We calculated the maximum gap near the Fermi level and change in volume per atom of 8 bismuth-doped crystals with PBEsol as implemented in the unnamed code, and the values are collected in the table.

```
crystal    crystal structure                      defect  max. gap near the Fermi level (eV)  change in volume (%)
PbTiO3                P2_1/m  Bi-doped, cell of 30 atoms                                2.38                 −0.08
CdTe             zinc blende  Bi-doped, cell of 32 atoms                                0.41                  0.35
Ga2Se3                    Cc  Bi-doped, cell of 50 atoms                                0.69                  0.99
WO3                   P2_1/c  Bi-doped, cell of 32 atoms                                1.37                  1.07
In2O3                   R-3c  Bi-doped, cell of 40 atoms                                0.94                  1.67
Mg2InAgS4              I-42m  Bi-doped, cell of 40 atoms                                1.54                  2.26
Sr3GeO5                P-43m  Bi-doped, cell of 36 atoms                                1.39                  3.81
CuBC4N4                P-43m  Bi-doped, cell of 40 atoms                                1.39                  3.97
```

No clear relation between the change in volume per atom and the maximum gap near the Fermi level was found in this table. A mean maximum gap near the Fermi level of 1.52 eV was found for the 4 crystals that contain oxygen, against 1.01 eV for the others. With 2.38 eV, Bi-doped PbTiO3 showed the largest maximum gap near the Fermi level of all entries. At the other end, the maximum gap near the Fermi level of Bi-doped CdTe was 0.41 eV.